Calculations with vdW-DF3-opt1 in Quantum ESPRESSO were carried out for 10 crystals that contain oxygen, and the resulting mean nearest-neighbour distance and density are tabulated below. The mean atomic mass is included for reference. It is fixed by the formula and does not come from the calculations.

| crystal | mean nearest-neighbour distance (Å) | mean atomic mass (u) | density (g/cm³) |
|---|---|---|---|
| PbO (P4/nmm) | 2.3264 | 112 | 9.315 |
| BaSrZr2O6 (I-42m) | 2.2161 | 50 | 5.864 |
| BaZrO3 (cubic perovskite) | 2.2703 | 55 | 6.229 |
| SrSnO3 (R-3c) | 2.1506 | 51 | 6.336 |
| SiO2 (rutile) | 1.7711 | 20 | 4.210 |
| SrZrO3 (I4/mcm) | 2.1892 | 45 | 5.469 |
| LiAgB2O4 (I-4) | 1.6754 | 25 | 4.913 |
| BaNbO3 (cubic perovskite) | 2.2110 | 56 | 6.784 |
| ZnInNO (Pmc2_1) | 2.0295 | 53 | 6.338 |
| Ga2O3 (C2/m) | 1.8722 | 37 | 5.859 |

Of the crystals listed, PbO has the largest mean nearest-neighbour distance (2.3264 Å), while LiAgB2O4 has the smallest mean nearest-neighbour distance (1.6754 Å). A tendency can be seen in the table: where the mean nearest-neighbour distance is larger, the mean atomic mass is usually higher too. Exceptions do occur. For BaSrZr2O6, a mean nearest-neighbour distance of 2.2161 Å is found together with a mean atomic mass of 50 u, and for ZnInNO, a mean nearest-neighbour distance of 2.0295 Å together with a mean atomic mass of 53 u. Thus BaSrZr2O6 has the larger mean nearest-neighbour distance, but its mean atomic mass is lower. These calculations say nothing about whether each crystal can be made. Some of the crystals considered exist only on paper.